# Calculated change in volume per atom and distance to the site's neighbours of point defects in crystals that contain selenium

The table below gives the change in volume per atom and distance to the site's neighbours of 13 point defects in crystals that contain selenium, as calculated with r2SCAN+D3(BJ) in VASP.

```
crystal,crystal structure,defect,change in volume (%),mean distance to neighbours (Å)
Sn2SeS3,Cm,16.7% Cl,2.704,2.776
InSe,R3m,"Sn-doped, cell of 28 atoms",0.212,2.767
Sn2Se3S,Pc,25% Sb,1.050,2.723
PtTeSe,P-3m1,25% Bi,0.030,2.717
MoSe2,P6_3/mmc,12.5% Au,1.883,2.662
WMoTeSe3,P3m1,"Ta-doped, cell of 24 atoms",0.682,2.648
Hf3SeS5,P3m1,"Sc-doped, cell of 36 atoms",-0.087,2.620
SnSeS,P3m1,6.67% P,-0.307,2.606
Hf2Se3S,P3m1,"Ta-doped, cell of 24 atoms",-1.661,2.559
Hf2TeSeS2,P3m1,12.5% Sc,-0.021,2.540
PtSnSe3S,Pm,25% Al,-4.065,2.533
Se,P3_121,"As-doped, cell of 27 atoms",-3.153,2.424
W2SeS3,Pmm2,"Cr-doped, cell of 24 atoms",-1.021,2.340
```

A tendency is apparent: the distance to the site's neighbours is mostly larger in those crystals where the change in volume per atom is larger. Compare MoSe2 with 12.5% Au and Sn-doped InSe: the change in volume per atom is larger for MoSe2 with 12.5% Au (1.883 % against 0.212 %), whereas the distance to the site's neighbours of MoSe2 with 12.5% Au is smaller (2.662 Å against 2.767 Å). This does not follow the tendency. Another departure concerns Ta-doped WMoTeSe3 and PtTeSe with 25% Bi. Although Ta-doped WMoTeSe3 possesses the larger change in volume per atom of the two, 0.682 % as opposed to 0.030 %, its distance to the site's neighbours of 2.648 Å is smaller than that of PtTeSe with 25% Bi, which is 2.717 Å. At the upper end of the range in distance to the site's neighbours stands Sn2SeS3 with 16.7% Cl, with 2.776 Å. At the lower end stands Cr-doped W2SeS3, with 2.340 Å.